This table collects calculated surface energy and mean nearest-neighbour distance for 17 films with (110) faces. All values come from PET-OMat-S calculations carried out in UPET 0.3.1.

\begin{tabular}{lrrrr}
\hline
crystal & crystal structure & film & surface energy (J/m²) & mean nearest-neighbour distance (Å) \\
\hline
CdS(110) & zinc blende & 10.4 Å & 0.36 & 2.5230 \\
BiVO4(110) & I4\_1/amd & 10.3 Å & 0.47 & 1.8353 \\
GdC2(110) & I4/mmm & 5.2 Å & 0.60 & 1.6988 \\
YSc2In2N5(110) & I4mm & 9.4 Å & 0.80 & 2.2473 \\
CeAlSi(110) & I4\_1md & 4.4 Å & 0.94 & 2.6615 \\
InN(110) & zinc blende & 3.6 Å & 1.07 & 2.0739 \\
Al2CoNi(110) & Pmm2 & 4.3 Å & 1.30 & 2.4534 \\
Ti3Sn(110) & Fm-3m & 4.6 Å & 1.30 & 2.6930 \\
Zr2CN(110) & P4/mmm & 7.0 Å & 1.36 & 2.2847 \\
RuSi(110) & CsCl type & 10.4 Å & 1.54 & 2.4902 \\
Ti2AuPt(110) & P4/mmm & 4.0 Å & 1.67 & 2.6836 \\
TiCo(110) & CsCl type & 4.2 Å & 1.71 & 2.3827 \\
GaN(110) & zinc blende & 9.5 Å & 1.74 & 1.9256 \\
TiAlCoRh(110) & P4mm & 6.4 Å & 1.76 & 2.4989 \\
CrAl(110) & P4/nmm & 12.6 Å & 1.89 & 2.4731 \\
Ni(110) & fcc & 6.2 Å & 2.44 & 2.3910 \\
EuB6(110) & Pm-3m & 14.6 Å & 2.64 & 1.8665 \\
\hline
\end{tabular}

Of the crystals listed, Ti3Sn(110) has the largest mean nearest-neighbour distance, at 2.6930 Å, and GdC2(110) the smallest, at 1.6988 Å. Within this set, knowing the mean nearest-neighbour distance of a crystal says little about its surface energy.